This table holds 6 films that contain chromium. Each row gives the work function, density of states near the Fermi level and maximum atomic spin moment, calculated with revPBE in SIESTA 5.4.2. The geometries are those relaxed with PBEsol, not with the method used for the values.

```
crystal          crystal structure                     film  work function (eV)  DOS within 0.2 eV of the Fermi level (states/eV per atom)  max. spin moment of an atom (μB)
Mn2CrMoAs4(010)                  –  12 Å, Mo at the surface               2.928                                                       0.75                             2.075
CrNi3(100)                  I4/mmm                    3.5 Å               4.268                                                       1.38                             3.047
Mn2CrFeAs4(010)                  –  12 Å, Fe at the surface               3.397                                                       0.67                             2.325
CrTe(10-10)              NiAs type                   14.0 Å               4.291                                                       0.54                             4.038
VMn2CrAs4(010)                   –   12 Å, V at the surface               2.976                                                       0.85                             2.029
MnCrAs2(010)                     –  12 Å, Cr at the surface               3.280                                                       0.66                             3.157
```

The table shows a trend. The maximum atomic spin moment is usually larger in crystals whose work function is larger. An exception is CrNi3(100) against MnCrAs2(010): CrNi3(100) has the larger work function of the two (4.268 eV against 3.280 eV), yet its maximum atomic spin moment of 3.047 μB is smaller than that of MnCrAs2(010) (3.157 μB). The work function of CrTe(10-10) is 4.291 eV. This is the largest value here. The smallest value belongs to Mn2CrMoAs4(010), at 2.928 eV.